We report calculated minimum direct gap, volume per atom, density and formation energy for 6 crystals of space group P3m1 that contain sulfur. Calculations used PBE+D3(BJ) in VASP 6.6.1.

```
crystal     minimum direct gap (eV)  volume per atom (Å³)  density (g/cm³)  formation energy (eV/atom)
Mg8Se3S5                        2.7                 23.51             2.61                       −1.39
ScGaS3                          1.3                 20.94             3.34                       −1.39
AlBiS3                          1.6                 23.63             4.67                       −0.72
Al4Se3S                         2.2                 23.69             3.30                       −0.71
ZrSn3Se6S2                      0.9                 24.60             5.54                       −0.66
In8Se5S3                        0.4                 28.10             5.21                       −0.51
```

In most cases the volume per atom is larger where the formation energy is higher.